## Distance to the site's neighbours, density of states near the Fermi level and change in volume per atom of point defects in crystals that contain titanium

Calculated values of distance to the site's neighbours, density of states near the Fermi level and change in volume per atom are given for 7 point defects in crystals that contain titanium. The calculations used PBE in VASP 6.6.1.

| crystal | crystal structure | defect | mean distance to neighbours (Å) | DOS within 0.4 eV of the Fermi level (states/eV per atom) | change in volume (%) |
|---|---|---|---|---|---|
| TiTaAl6 | P4/mmm | Pb-doped, cell of 32 atoms | 2.93 | 0.3 | 2.315 |
| TiSiGe | F222 | 25% Nb | 2.76 | 0.3 | 0.589 |
| Ti3SeS2 | P-6m2 | Mn-doped, cell of 24 atoms | 2.56 | 0.4 | 0.206 |
| TiAlCo2 | P4/mmm | 12.5% Fe | 2.51 | 0.6 | 0.013 |
| ZrHfTiN3 | P3m1 | Na-doped, cell of 24 atoms | 2.33 | 0.3 | -0.279 |
| Ti5CN4 | R-3m | 8.33% O | 2.24 | 0.4 | 0.494 |
| TiC | rock salt | N-doped, cell of 54 atoms | 2.16 | 0.2 | -0.225 |

The distance to the site's neighbours of Pb-doped TiTaAl6 is the largest in the table, at 2.93 Å, and that of N-doped TiC the smallest, at 2.16 Å. As a tendency, a larger distance to the site's neighbours goes with a larger change in volume per atom. For TiAlCo2 with 12.5% Fe and Ti5CN4 with 8.33% O the order is different: TiAlCo2 with 12.5% Fe has the larger distance to the site's neighbours (2.51 Å versus 2.24 Å), while its change in volume per atom (0.013 %) is smaller than that of Ti5CN4 with 8.33% O (0.494 %).